**Calculated minimum direct gaps of crystals that contain nitrogen**

For 11 crystals that contain nitrogen, the table lists minimum direct gaps as calculated at the PW91 level in VASP 6.6.1. All structures used here had first been relaxed with PBEsol. Unlike the other columns, the mean atomic mass is fixed by the formula.

| crystal | structure | minimum direct gap (eV) | mean atomic mass (u) |
|---|---|---|---|
| BN | wurtzite | 8.3 | 12.41 |
| AlNO4 | P2_1 | 5.7 | 17.50 |
| Si3N4 | P31c | 4.8 | 20.04 |
| Si3N4 | P6_3/m | 4.5 | 20.04 |
| AlB2N3 | I-4m2 | 3.6 | 15.10 |
| ScAl4InN6 | Cm | 3.0 | 29.31 |
| ScAlN2 | C2/m | 1.7 | 24.99 |
| ScAlAsN | P3m1 | 1.7 | 40.22 |
| InAlN2 | I-42d | 1.4 | 42.45 |
| Sc4AlInN6 | Pm | 0.9 | 33.81 |
| Sc2AlN3 | Cmc2_1 | 0.8 | 26.49 |

I see a general tendency for the mean atomic mass to decrease as the minimum direct gap increases. ScAlAsN and Sc2AlN3 go against this: ScAlAsN has the larger minimum direct gap of the two (1.7 eV against 0.8 eV), yet its mean atomic mass is higher (40.22 u against 26.49 u). The minimum direct gap ranges from 0.8 eV for Sc2AlN3 to 8.3 eV for BN. Averaged over the 8 crystals that contain aluminium, the minimum direct gap is 2.4 eV. For the rest it is 5.9 eV.